### Calculated density of states near the Fermi level and maximum atomic spin moment of films with (110) faces

For 11 films with (110) faces, the density of states near the Fermi level and maximum atomic spin moment were calculated in VASP with r2SCAN+rVV10, and the table collects the results. Before these calculations, the crystal structures were relaxed with PBEsol.

| crystal | crystal structure | film | DOS within 0.2 eV of the Fermi level (states/eV per atom) | max. spin moment of an atom (μB) |
|---|---|---|---|---|
| GdC2(110) | I4/mmm | 10.4 Å | 0.296 | 6.8 |
| CoNiSi2(110) | Pmm2 | 8.6 Å | 0.466 | 0.6 |
| MnNi2Sn(110) | Heusler | 8.4 Å | 0.572 | 4.1 |
| AlCoCuW(110) | P4mm | 7.9 Å | 0.576 | 1.6 |
| Al3Co5Pt2(110) | – | 10 Å, Pt at the surface | 0.578 | 1.9 |
| MnNi2Sb(110) | Heusler | 4.2 Å | 0.611 | 4.1 |
| ZrCo2Sn(110) | Heusler | 6.6 Å | 0.613 | 1.2 |
| MnFeNi(110) | I4mm | 8.6 Å | 0.676 | 4.0 |
| TiNi2W(110) | P4/mmm | 5.6 Å | 0.955 | 0.7 |
| CrFeRh2(110) | Pmmm | 4.2 Å | 1.067 | 3.3 |
| CoNiRu2(110) | Pmmm | 8.4 Å | 1.127 | 1.8 |

The values showed no evident connection between density of states near the Fermi level and maximum atomic spin moment. The density of states near the Fermi level ranged from 0.296 states/eV per atom for GdC2(110) to 1.127 states/eV per atom for CoNiRu2(110). A close match in density of states near the Fermi level between MnNi2Sn(110) and AlCoCuW(110), 0.572 states/eV per atom and 0.576 states/eV per atom, did not carry over to the maximum atomic spin moment, which was 4.1 μB and 1.6 μB.